### Calculated mean nearest-neighbour distance, maximum atomic spin moment and density for crystals of four elements

We calculated the mean nearest-neighbour distance, maximum atomic spin moment and density of 10 crystals of four elements with PBE, using VASP, and collect the values below.

```
crystal      structure  mean nearest-neighbour distance (Å)  max. spin moment of an atom (μB)  density (g/cm³)
Hf2CoPt3Si4       C222                               2.4455                               0.7            11.99
Fe4Co2AgAu        Pmmm                               2.4776                               2.7            10.10
AlInCo4Ru2        R-3m                               2.4987                               1.5             9.04
MnFeNi2Ge2       P-6m2                               2.4253                               3.0             8.29
TaAl4Co2Mo        Pmm2                               2.6279                               1.1             7.26
ScFe2RuO6           R3                               1.9730                               3.6             5.43
NbV2MoO8          Cmmm                               1.9705                               1.4             5.33
NaNdZr2O6        Fm-3m                               2.2402                               3.0             5.22
MnZnCd2Se4          Cm                               2.5500                               4.3             5.06
EuGa2Se2S2          Pm                               2.4656                               6.6             4.82
```

The maximum atomic spin moment is largest for EuGa2Se2S2 at 6.6 μB and smallest for Hf2CoPt3Si4 at 0.7 μB. Crystals with a larger maximum atomic spin moment mostly have a lower density. Fe4Co2AgAu and TaAl4Co2Mo go against this tendency. Fe4Co2AgAu has the larger maximum atomic spin moment (2.7 μB against 1.1 μB), yet its density, 10.10 g/cm³, is higher than that of TaAl4Co2Mo, 7.26 g/cm³. Another exception appears for MnFeNi2Ge2 and NbV2MoO8. The maximum atomic spin moment of MnFeNi2Ge2 is larger (3.0 μB against 1.4 μB), while its density of 8.29 g/cm³ is higher than the 5.33 g/cm³ of NbV2MoO8.